# Survey of point defects in crystals that contain sulfur: gap between filled and empty levels and maximum atomic spin moment

Calculations with r2SCAN in the unnamed plane-wave code give the gap between filled and empty levels and maximum atomic spin moment of the 15 point defects in crystals that contain sulfur listed below. All calculations start from structures that had been relaxed with PBE.

| crystal | crystal structure | defect | gap between filled and empty levels (eV) | max. spin moment of an atom (μB) |
|---|---|---|---|---|
| KCrP2S7 | C2 | 4.76% As | 1.31 | 2.723 |
| Al2S3 | Cc | N-doped, cell of 30 atoms | 1.01 | 0.565 |
| Ti4SN4O | Cm | C-doped, cell of 30 atoms | 0.94 | 0.373 |
| Ca2CdHgS4 | P3m1 | 6.25% P | 0.62 | 0.461 |
| FeBiSO2 | P4mm | Bi-on-Fe antisite, cell of 30 atoms | 0.59 | 3.640 |
| Ga4In2SeS5 | – | Cd-doped, sheet, cell of 36 atoms | 0.51 | 0.084 |
| MgCd2Te2S | I-4m2 | Te-on-Cd antisite, cell of 30 atoms | 0.41 | 0.514 |
| MnS | Cmc2_1 | Mn interstitial, cell of 33 atoms | 0.39 | 4.088 |
| Cd5Se2S3 | Cm | 16.7% Bi | 0.38 | 0.223 |
| SnS2 | Fd-3m | Sn vacancy, cell of 47 atoms | 0.26 | 0.483 |
| Cr4AlCuS8 | F-43m | Cr vacancy, cell of 27 atoms | 0.13 | 2.742 |
| PbS | rock salt | S-on-Pb antisite, cell of 32 atoms | 0.08 | 0.463 |
| NbAu3Se3S | R3m | Mo-doped, cell of 32 atoms | 0.00 | 0.645 |
| WS2 | – | V-doped, sheet, cell of 36 atoms | 0.00 | 0.464 |
| GaInS3 | R3c | In vacancy, cell of 29 atoms | 0.00 | 0.274 |

Knowing the maximum atomic spin moment of a crystal here says little about its gap between filled and empty levels. The Mn interstitial in MnS has the largest maximum atomic spin moment in the table, 4.088 μB, and Cd-doped Ga4In2SeS5 has the smallest, at 0.084 μB. Ca2CdHgS4 with 6.25% P and the S-on-Pb antisite in PbS have nearly the same maximum atomic spin moment, 0.461 μB and 0.463 μB, but clearly different gaps between filled and empty levels: 0.62 eV and 0.08 eV.